All entries in the table come from PET-OMat-S calculations in UPET and give the shear modulus and density of 9 crystals that contain nickel.

| crystal | structure | shear modulus (GPa) | density (g/cm³) |
|---|---|---|---|
| FeNiF4 | Cmmm | 37 | 4.34 |
| Fe2NiBi3S8 | R3m | 22 | 5.58 |
| Al8Co3Ni | Pm-3m | 45 | 4.13 |
| Fe3Ni5 | P2/m | 112 | 9.16 |
| ScInNi2 | Heusler | 48 | 7.47 |
| MnCoNi3Pd3 | P4mm | 73 | 9.77 |
| MnFeNiPd | Pmmm | 57 | 8.84 |
| Al2CoNi | P2/m | 69 | 6.02 |
| Ni3Ru | Pmmn | 81 | 9.90 |

A higher shear modulus mostly goes with a higher density, though not in every case. The trend does not hold for Al8Co3Ni and Fe2NiBi3S8, among others: Al8Co3Ni has the higher shear modulus of the two (45 GPa against 22 GPa) but a lower density (4.13 g/cm³ against 5.58 g/cm³). Ni3Ru has the highest density (9.90 g/cm³) and Al8Co3Ni the lowest density (4.13 g/cm³).